This table holds calculated maximum shift of a host atom, defect formation energy and outward shift of the neighbours for 17 point defects in crystals that contain molybdenum. The method was PET-OMAD-S, and the program was UPET 0.3.1.

```
crystal     crystal structure                                                                       defect  max. shift of a host atom (Å)  defect formation energy (eV)  mean outward shift of neighbours (Å)
W3MoSi8                  Pmmm                    Si vacancy (next to 2 Mo, 5 Si and 3 W), cell of 23 atoms                           0.15                         2.407                                -0.018
TaNbMoSi6                  P2      Nb-on-Si antisite (next to 1 Mo, 3 Nb, 9 Si and 1 Ta), cell of 36 atoms                           0.14                         1.833                                 0.017
W2MoC3                  P-6m2                           C vacancy (next to 3 Mo and 3 W), cell of 23 atoms                           0.02                         2.153                                 0.016
TiMo2Si6                 C222                                                 Mo vacancy, cell of 35 atoms                           0.15                         3.405                                -0.074
VMoN2                   P-3m1                                                  V vacancy, cell of 35 atoms                           0.15                         2.935                                 0.056
PtMo                  WC type  Mo-on-Pt antisite, −1% biaxial strain in the (0001) plane, cell of 36 atoms                           0.03                         0.469                                -0.009
MoSiC2                   P3m1                                   Si vacancy (site 1 of 2), cell of 31 atoms                           0.23                         5.880                                 0.186
AlPtMo6                  Pm-3                                                 Mo vacancy, cell of 31 atoms                           0.14                         3.139                                -0.016
Ta3WMo3                   R3m                                   Ta vacancy (site 1 of 3), cell of 27 atoms                           0.11                         3.988                                -0.024
Ta2Mo2AsP3                 Cm                             As-on-P antisite (site 3 of 3), cell of 24 atoms                           0.06                         0.829                                 0.057
Mo3Si                   Pm-3n                                                 Mo vacancy, cell of 31 atoms                           0.13                         2.073                                -0.024
TaNb4Mo5               P4/mmm                                          Nb-on-Ta antisite, cell of 40 atoms                           0.01                         0.135                                -0.005
Al10WMo                  P312                             W-on-Al antisite (site 3 of 5), cell of 36 atoms                           0.04                         1.037                                -0.013
ReMo                     R-3m                                                 Mo vacancy, cell of 31 atoms                           0.08                         2.561                                -0.048
TaV4Mo                  F-43m                                           V-on-Ta antisite, cell of 24 atoms                           0.03                         0.727                                -0.021
TiNb2MoSi8               C222             Si vacancy (next to 1 Mo, 3 Nb, 9 Si and 1 Ti), cell of 23 atoms                           0.14                         1.912                                -0.026
TiMoSi2                Pmn2_1                                          Si-on-Ti antisite, cell of 32 atoms                           0.17                         3.661                                -0.008
```

A larger maximum shift of a host atom usually goes with a higher defect formation energy in this table. Compare the Si vacancy in W3MoSi8 and the Ta vacancy in Ta3WMo3. The Si vacancy in W3MoSi8 has the larger maximum shift of a host atom, 0.15 Å against 0.11 Å. Its defect formation energy, 2.407 eV, is still lower than the 3.988 eV of the Ta vacancy in Ta3WMo3.

The 7 crystals that contain silicon have a mean maximum shift of a host atom of 0.16 Å. The rest average 0.07 Å. The maximum shift of a host atom spans from 0.01 Å for the Nb-on-Ta antisite in TaNb4Mo5 to 0.23 Å for the Si vacancy in MoSiC2. Defect energies here are for neutral defects. Atoms are exchanged with the pure elements.